Crystals that contain sodium: degree of spin polarisation near the Fermi level, formation energy and band gap

Below you will find 6 crystals that contain sodium. Their degree of spin polarisation near the Fermi level, formation energy and band gap were computed with PBE in VASP 6.6.1. We list the mean atomic mass for reference. It is obtained from the formula alone.

```
crystal     structure  degree of spin polarisation (%)  formation energy (eV/atom)  band gap (eV)  mean atomic mass (u)
NaVS2           P-3m1                              100                     -1.0181          0.000                  34.5
NaLiNi2O4        P2/m                               94                     -1.2029          0.000                  26.4
NaFeSn       P6_3/mmc                               71                      0.2859          0.000                  65.8
Na2MnSnTe4         Cm                               32                     -0.4503          0.000                  91.3
Na2Mn2BiAs       P4mm                               23                     -0.1244          0.000                  73.3
NaRu2BiO6        P4mm                                8                     -1.0633          0.000                  53.0
```

On the whole, a higher formation energy goes with a higher mean atomic mass in this table. Expect some exceptions. Not every pair follows this. For NaFeSn the formation energy is 0.2859 eV/atom and the mean atomic mass is 65.8 u. For Na2MnSnTe4 they are -0.4503 eV/atom and 91.3 u. So the higher formation energy here comes with the lower mean atomic mass. A calculated crystal is not always one that can be made. Some of the crystals here exist only on paper, and calculations like these cannot settle the question.